The table lists the Poisson's ratio, Debye temperature, longitudinal speed of sound and formation energy of 7 crystals that contain iron. All values were calculated with PET-OMat-S in UPET.

| crystal | Poisson's ratio | elastic Debye temperature (K) | longitudinal speed of sound (km/s) | formation energy (eV/atom) |
|---|---|---|---|---|
| VAlFe2 (Heusler) | 0.2427 | 647.86 | 7.62 | -0.43 |
| MnFe2 (P-3m1) | 0.3230 | 451.13 | 5.91 | 0.06 |
| Fe2TeSe3 (Pm) | 0.2400 | 417.53 | 5.64 | -0.29 |
| Fe4C (Pm-3m) | 0.3909 | 387.84 | 5.99 | 0.10 |
| Fe2Ni3Pt3 (Pmm2) | 0.2536 | 347.95 | 4.32 | -0.17 |
| Fe3CoPt4 (C2/m) | 0.2953 | 337.10 | 4.52 | -0.21 |
| Fe2CoAg (Pmmm) | 0.3268 | 314.14 | 4.39 | 0.23 |

- In this table, Poisson's ratio and formation energy mostly rise together. A few crystals may depart from this.
- Compare VAlFe2 with Fe2TeSe3. The Poisson's ratio is 0.2427 for VAlFe2 and 0.2400 for Fe2TeSe3. The formation energy, however, is -0.43 eV/atom for VAlFe2 and -0.29 eV/atom for Fe2TeSe3, so that of VAlFe2 is lower.
- The formation energy of Fe2CoAg is the highest in this set, at 0.23 eV/atom. At the other end, VAlFe2 has a formation energy of -0.43 eV/atom.